# Static permittivity, minimum direct gap and lattice parameter c for a set of crystals of space group P-42m

The table below lists the static permittivity, minimum direct gap and lattice parameter c of 8 crystals of space group P-42m, which we calculate with r2SCAN in the unnamed plane-wave code.

```
crystal     static relative permittivity  minimum direct gap (eV)  c (Å)
Zr3HfO8                               64                    4.808   5.22
ScAlGa2N4                             10                    3.362   4.52
HfGe3O8                               20                    2.594   5.53
LiTaCu2S4                              5                    2.433   6.05
LiTaCu2Se4                             6                    2.099   6.26
ScAlIn2N4                             11                    1.976   4.74
TaCuAg2Te4                             7                    1.806   6.04
LiTaCu2Te4                             7                    1.598   6.62
```

The table shows a general tendency for the static permittivity to decrease as the lattice parameter c increases, although not in every case. Zr3HfO8 and ScAlGa2N4 go against this tendency: Zr3HfO8 has the larger lattice parameter c (5.22 Å against 4.52 Å), yet its static permittivity is higher (64 against 10). LiTaCu2Te4 and LiTaCu2S4 form a further exception: LiTaCu2Te4 has the larger lattice parameter c (6.62 Å against 6.05 Å), yet its static permittivity of 7 is higher than the 5 of LiTaCu2S4. Zr3HfO8 has the highest static permittivity in the table, 64, and LiTaCu2S4 has the lowest, 5.